**Crystals of space group Amm2, calculated formation energy and minimum direct gap**

For 6 crystals of space group Amm2, the formation energy and minimum direct gap were calculated at the PBEsol level in Quantum ESPRESSO 7.5. The results are tabulated below. No conclusion was drawn on whether all listed crystals could be made, since calculations of this kind did not address that, and some were hypothetical.

| crystal | formation energy (eV/atom) | minimum direct gap (eV) |
|---|---|---|
| Ta3VS10 | -0.56 | 0.332 |
| CsPbI3 | -1.19 | 1.330 |
| YScAlN3 | -1.51 | 0.363 |
| NbGe2SbO6 | -1.56 | 1.779 |
| NbSn2SbO6 | -1.69 | 1.290 |
| NbPb2SbO6 | -1.73 | 2.139 |

- The highest formation energy in the table belonged to Ta3VS10, at -0.56 eV/atom, and the lowest to NbPb2SbO6, at -1.73 eV/atom.
- In most cases, the crystals with the larger minimum direct gap showed the lower formation energy.
- Against the tendency, CsPbI3 shows a larger minimum direct gap than YScAlN3 (1.330 eV vs. 0.363 eV), while its formation energy is higher (-1.19 eV/atom vs. -1.51 eV/atom).
- Averaged over the 3 crystals that contain niobium, the formation energy was -1.66 eV/atom. For the rest it was -1.09 eV/atom.